For 6 crystals that contain silicon, the bulk modulus and band gap were calculated with PBE using GPAW, and the results are collected in the following table.

| crystal | structure | bulk modulus (GPa) | band gap (eV) |
|---|---|---|---|
| Si2SnC3 | Imm2 | 181.37 | 1.103 |
| HfNiSi | half-Heusler | 155.18 | 0.695 |
| Si2Ge | I4_1/amd | 79.63 | 0.486 |
| CoRuSi2 | P4/mmm | 232.13 | 0.000 |
| Fe3Si | Fm-3m | 214.10 | 0.000 |
| WMo2Si6 | C222 | 210.96 | 0.000 |

On the whole, a larger band gap goes with a lower bulk modulus in this table. For Si2SnC3 and Si2Ge the tendency does not hold. With 1.103 eV, the band gap of Si2SnC3 is larger than the 0.486 eV of Si2Ge, yet its bulk modulus, 181.37 GPa, is higher than 79.63 GPa.